The bulk modulus and elastic constant C44 given here for 13 crystals that contain manganese are results of rigid-ion Morse calculations carried out with LAMMPS. Whether all of these crystals can be made is not shown by calculations of this kind. Some of them exist only on paper.

\begin{tabular}{lrr}
\hline
crystal & bulk modulus (GPa) & C44 (GPa) \\
\hline
ZrMnO3 (R3c) & 176.57 & 117.7 \\
MnSnO3 (R3c) & 166.45 & 99.3 \\
Mg4MnO5 (I4/mmm) & 158.42 & 97.3 \\
Mg4MnO5 (R-3m) & 159.41 & 93.8 \\
Mn2NiO3 (P-3m1) & 146.46 & 88.2 \\
Mn3Co2O5 (R-3m) & 139.44 & 81.3 \\
Mn2SiO4 (spinel) & 151.02 & 79.7 \\
MnSnO3 (R32) & 145.31 & 76.1 \\
ZrTiMn2O6 (R3) & 139.27 & 51.1 \\
Ti2MnZnO6 (R3) & 151.88 & 46.8 \\
MnZnSn2O6 (R3) & 138.99 & 44.2 \\
MnZn5O6 (P3m1) & 136.89 & 36.1 \\
MnZnO2 (P3m1) & 112.74 & 30.1 \\
\hline
\end{tabular}

Crystals with a higher elastic constant C44 tend to have a higher bulk modulus as well. This does not hold for Mn3Co2O5 and Ti2MnZnO6. The elastic constant C44 of Mn3Co2O5 is higher, 81.3 GPa against 46.8 GPa, while its bulk modulus is lower, 139.44 GPa against 151.88 GPa. The 4 crystals that contain zinc have a mean elastic constant C44 of 39.3 GPa, the others one of 87.2 GPa.